The table lists volume per atom, formation energy and density for 13 crystals that contain antimony, calculated with r2SCAN+rVV10 in the unnamed plane-wave code. The column of mean atomic mass follows directly from each formula.

```
crystal                volume per atom (Å³)  formation energy (eV/atom)  mean atomic mass (u)  density (g/cm³)
Nb5SbO6 (I4/mmm)                     13.129                      -1.921                  56.9             7.19
NiCu2Sb (Heusler)                    13.683                       0.176                  76.9             9.33
B2SbN (P-6m2)                        15.615                       1.602                  39.3             4.18
NbSb5O6 (I4/mmm)                     16.303                      -0.832                  66.5             6.77
NiSnSb (half-Heusler)                20.636                      -0.065                  99.7             8.02
NiSb2 (Pnnm)                         20.866                      -0.208                 100.7             8.02
GeBiSbS4 (R3m)                       23.937                      -0.324                  75.9             5.27
GeSb2Se4 (R3m)                       25.923                      -0.231                  90.3             5.78
GaInSbAs (Cm)                        28.346                      -0.235                  95.3             5.58
Sb2Te2S (R3m)                        29.547                      -0.161                 106.2             5.97
ScGeSbTe4 (R3m)                      30.109                      -0.552                 107.1             5.91
In4Sb2Te8S (C2/m)                    31.155                      -0.335                 117.0             6.24
SiSnSb2 (R3m)                        35.314                       0.239                  97.6             4.59
```

Volume per atom and mean atomic mass tend to rise together: where volume per atom is larger, mean atomic mass is mostly higher. The tendency does not hold for GeSb2Se4 and NiSnSb. Although the volume per atom of GeSb2Se4 (25.923 Å³) is larger than that of NiSnSb (20.636 Å³), its mean atomic mass (90.3 u) is lower than that of NiSnSb (99.7 u). The volume per atom of SiSnSb2, 35.314 Å³, is the largest in the table. That of Nb5SbO6, 13.129 Å³, is the smallest. Crystals that contain tellurium (3 of them) average 30.270 Å³ in volume per atom. The remaining crystals average 21.375 Å³.

These calculations do not show whether all of these crystals can be made. Some exist only on paper.